### Results for crystals of space group R-3m: Debye temperature and basal-plane thermal expansion coefficient at 300 K

Below are the Debye temperature and basal-plane thermal expansion coefficient at 300 K of 11 crystals of space group R-3m, all calculated with PET-OMAD-S in UPET.

```
crystal  elastic Debye temperature (K)  basal-plane thermal expansion coefficient at 300 K (×10⁻⁶/K)
Li3Al2                          588.01                                                          22.4
Rh                              485.74                                                           5.9
AlNi                            467.11                                                          16.1
CaGe2                           341.68                                                          10.2
NaScSe2                         300.83                                                          16.7
Li3In2                          271.97                                                          29.4
KYSe2                           261.29                                                          22.4
K4CdP2                          189.75                                                          33.3
SnPbTe2                         178.30                                                          -1.3
CsBiSe2                         163.71                                                         -13.3
LuTlTe2                         150.07                                                          16.2
```

In terms of basal-plane thermal expansion coefficient at 300 K, the range runs from -13.3 ×10⁻⁶/K for CsBiSe2 up to 33.3 ×10⁻⁶/K for K4CdP2. For these crystals, the basal-plane thermal expansion coefficient at 300 K does not follow the Debye temperature in any obvious way.